**Computed change in volume per atom and distance to the site's neighbours for point defects in crystals that contain aluminium**

What we had here were 14 point defects in crystals that contain aluminium, and for each of them we calculated the change in volume per atom and distance to the site's neighbours with PBEsol, using Quantum ESPRESSO.

```
crystal     crystal structure                                         defect  change in volume (%)  mean distance to neighbours (Å)
AlTlF4                 P4/mmm                                        3.12% O                -0.424                            1.868
AlPt                    P2_13                     Pb-doped, cell of 32 atoms                 2.466                            2.748
AlBN2                   P-4m2                      O-doped, cell of 32 atoms                 1.169                            1.902
Al2CoRu                  R-3m                     Zn-doped, cell of 32 atoms                 1.264                            2.722
Sc2Al2InN5               R-3m                                         25% Zr                 0.847                            2.269
AlGaAsP                   R3m                     Fe-doped, cell of 28 atoms                -0.577                            2.348
MnAl6                    Cmcm                     Ru-doped, cell of 28 atoms                 0.874                            2.582
LaAlO3                   R-3c                     Hf-doped, cell of 40 atoms                -0.675                            2.608
Ta3AlC2              P6_3/mmc                                          25% N                -0.440                            2.203
InAlN2                   P3m1                                          25% C                 1.829                            2.127
Ti4AlN3              P6_3/mmc                                         25% Ga                -0.262                            2.861
Al2Ga3N5                   Cm                                          10% O                 1.406                            2.002
BaAl9Fe2               P6/mmm                                         25% Au                 3.208                            2.604
Hf4Al3                 P6/mmm  25% Y, +3% biaxial strain in the (0001) plane                 2.207                            2.701
```

Ti4AlN3 with 25% Ga stood out with the largest distance to the site's neighbours of the set, 2.861 Å, and AlTlF4 with 3.12% O with the smallest distance to the site's neighbours, 1.868 Å. Knowing the distance to the site's neighbours of a crystal in this set told us little about its change in volume per atom. The distance to the site's neighbours alone did not settle the change in volume per atom. AlTlF4 with 3.12% O at 1.868 Å and O-doped AlBN2 at 1.902 Å were close in distance to the site's neighbours, yet their changes in volume per atom were -0.424 % and 1.169 %.